Calculated maximum atomic spin moment, mean nearest-neighbour distance and effective hole mass for crystals of three elements

Listed below are the maximum atomic spin moment, mean nearest-neighbour distance and effective hole mass of 9 crystals of three elements. The values were calculated with the unnamed code at the r2SCAN+rVV10 level.

```
crystal    structure  max. spin moment of an atom (μB)  mean nearest-neighbour distance (Å)  hole mass (mₑ)
MnWO4           P2/c                               4.3                                1.882           1.020
InMoO4          Cmmm                               0.6                                1.974           1.432
ZnCoS2         P-4m2                               2.3                                2.345           2.100
TiGaCl6           R3                               0.8                                2.375           3.818
MnCr2S4       spinel                               4.1                                2.387           1.021
Ag2ReCl6         R-3                               1.8                                2.405           1.605
Cr2CdS4       spinel                               2.8                                2.427           4.336
Rb3Cr2Cl9   P6_3/mmc                               2.6                                2.559           4.643
Rb3Mo2Cl9   P6_3/mmc                               1.3                                2.634           2.995
```

- The largest effective hole mass is found for Rb3Cr2Cl9 (4.643 mₑ), the smallest for MnWO4 (1.020 mₑ).
- In most cases, the effective hole mass is larger where the mean nearest-neighbour distance is larger.
- One counterexample is found in MnCr2S4, whose mean nearest-neighbour distance is larger than that of ZnCoS2 (2.387 Å against 2.345 Å) while its effective hole mass is smaller (1.021 mₑ against 2.100 mₑ).